Crystals that contain oxygen, with calculated density of states near the Fermi level and Fermi velocity

Listed below are 6 crystals that contain oxygen with their density of states near the Fermi level and Fermi velocity, as calculated with LDA+U in GPAW 26.7.0. The crystal structures had been relaxed beforehand with PBEsol. Unlike the other columns, the mean atomic mass was derived from the formula rather than calculated.

```
crystal,structure,DOS within 0.2 eV of the Fermi level (states/eV per atom),mean Fermi velocity (×10⁵ m/s),mean atomic mass (u)
CoO,rock salt,1.716,1.0,37.47
FeO,rock salt,0.540,3.8,35.92
CuO,P4_2/mmc,0.501,3.4,39.77
CoHgSeO,P3m1,0.439,5.4,88.62
ZnHgSeO,P3m1,0.320,2.8,90.23
GaCuO2,R3m,0.291,1.8,41.32
```

- The density of states near the Fermi level ranged from 0.291 states/eV per atom for GaCuO2 to 1.716 states/eV per atom for CoO.
- A higher density of states near the Fermi level mostly went together with a lower mean atomic mass.
- The tendency did not hold for CoO and FeO. With a higher density of states near the Fermi level (1.716 states/eV per atom against 0.540 states/eV per atom), CoO nevertheless had the higher mean atomic mass of the two (37.47 u against 35.92 u).